Calculated values of formation energy, density and volume per atom for crystals that contain indium

This table collects our PBE results for the formation energy, density and volume per atom of 15 crystals that contain indium. We run all calculations in GPAW 26.7.0.

```
crystal       structure  formation energy (eV/atom)  density (g/cm³)  volume per atom (Å³)
Al3In          P6_3/mmc                       0.162             4.17                19.473
LiInSe           P4/mmm                      -0.510             4.30                25.825
AlInSbP             R3m                      -0.169             4.39                27.879
In2FeS4          spinel                      -0.470             4.53                21.662
Al2Ga2InAs5        Imm2                      -0.372             4.57                24.812
AlIn3B2As4P2         C2                       0.008             4.80                21.741
In4AsP3              Cm                      -0.246             4.82                27.025
ScAl2InO6          Imm2                      -2.648             5.10                10.077
Ga2InSb2As         Imm2                      -0.202             5.33                29.727
AlInCu2O4          P312                      -1.520             5.67                12.193
In4Te3S            Cmmm                      -0.312             5.70                31.826
NbInC2           P6_3mc                       0.486             6.15                15.640
InTl              Fd-3m                       0.022             9.17                28.897
In2Ag8AuSb         Amm2                      -0.008            10.03                19.471
La2InAgAu4         R-3m                      -0.654            11.31                23.654
```

The volume per atom is largest for In4Te3S, at 31.826 Å³, and smallest for ScAl2InO6, at 10.077 Å³. Sorting by volume per atom leaves the formation energy without a clear pattern. PBE typically overestimates volumes a little, so the densities it gives are slightly low.